Table of gap between filled and empty levels and change in volume per atom for platinum-doped crystals that contain oxygen

We calculated gap between filled and empty levels and change in volume per atom for 15 platinum-doped crystals that contain oxygen. The method was PBEsol. The program was VASP. The results are listed below.

```
crystal,crystal structure,defect,gap between filled and empty levels (eV),change in volume (%)
Ag2O,P4_2/nnm,"Pt-doped, −0.8% biaxial strain in the (001) plane, cell of 24 atoms",0.000,-2.78
LiNbO3,R3c,"Pt-doped, cell of 40 atoms",0.000,-0.86
ZrO2,P2_1/c,"Pt-doped, cell of 24 atoms",2.139,-0.19
Na2SO4,Fddd,"Pt-doped, cell of 28 atoms",0.842,0.51
NaRhO2,R-3m,"Pt-doped, +0.75% biaxial strain in the (0001) plane, cell of 28 atoms",0.000,0.64
Cs2NiO2,I4/mmm,"Pt-doped, cell of 25 atoms",0.954,1.08
CaCr2O4,spinel,"Pt-doped, cell of 28 atoms",0.000,1.61
PbTiO3,P4mm,"Pt-doped, cell of 30 atoms",1.997,2.39
CuBiSeO,P4/nmm,"Pt-doped, cell of 32 atoms",0.000,2.43
LiZn3SbO6,R-3c,"Pt-doped, cell of 44 atoms",0.000,2.47
Al2O3,R-3c,"Pt-doped, cell of 40 atoms",0.000,2.59
Ba6Ni5O15,R32,"Pt-doped, cell of 26 atoms",0.040,2.73
BaNiO3,P6_3mc,"Pt-doped, cell of 30 atoms",0.965,2.87
LiMgVO4,Cmcm,"Pt-doped, cell of 28 atoms",0.131,3.29
Li3MnO2F2,Cmmm,"Pt-doped, cell of 32 atoms",0.219,3.79
```

Knowing the gap between filled and empty levels of a crystal here says little about its change in volume per atom.